For 11 crystals of four elements, I calculated the formation energies with PBE as implemented in CP2K 2026.2. The results are collected in the following table. The column with the mean atomic mass is determined by the formula of each crystal rather than by the calculations.

\begin{tabular}{lrrr}
\hline
crystal & structure & formation energy (eV/atom) & mean atomic mass (u) \\
\hline
Sc8AlInN10 & P-1 & -1.5878 & 32.08 \\
Ca3NbBiO7 & I4mm & -2.2610 & 44.51 \\
Ti2NbMn3P6 & P-31m & -0.8223 & 44.94 \\
Sr2ZrNbO6 & P4/m & -3.0318 & 45.54 \\
Zr2HfSiS8 & P-4m2 & -1.0091 & 53.79 \\
BaYAg2O5 & P4/mmm & -1.5305 & 58.00 \\
Pt2RhIrO8 & Pmmm & -0.6308 & 67.77 \\
RuSnPb2O6 & I4/m & -1.0560 & 73.02 \\
Pd2PtRuSi4 & Pm & -0.5827 & 77.67 \\
Hf4Ta3VSi8 & Pmm2 & -0.3699 & 95.78 \\
Pt3IrSi3Ge & Pm & -0.6180 & 116.79 \\
\hline
\end{tabular}

The formation energy ranges from -3.0318 eV/atom for Sr2ZrNbO6 to -0.3699 eV/atom for Hf4Ta3VSi8. As a rule, though with some exceptions, I find a higher formation energy for crystals whose mean atomic mass is higher. The tendency does not hold for BaYAg2O5 and Ti2NbMn3P6. The mean atomic mass of BaYAg2O5 is higher (58.00 u, against 44.94 u for Ti2NbMn3P6). Its formation energy is lower (-1.5305 eV/atom, against -0.8223 eV/atom). A similar departure occurs for Sr2ZrNbO6 relative to Sc8AlInN10: the mean atomic mass is higher for Sr2ZrNbO6 (45.54 u versus 32.08 u), but the formation energy is lower for Sr2ZrNbO6 (-3.0318 eV/atom versus -1.5878 eV/atom). Of the crystals in the table, 3 contain niobium. Their mean formation energy is -2.0384 eV/atom, while that of the others is -0.9231 eV/atom. A similar mean atomic mass does not imply a similar formation energy, as Ca3NbBiO7 and Ti2NbMn3P6 show: their mean atomic masses are 44.51 u and 44.94 u, their formation energies -2.2610 eV/atom and -0.8223 eV/atom.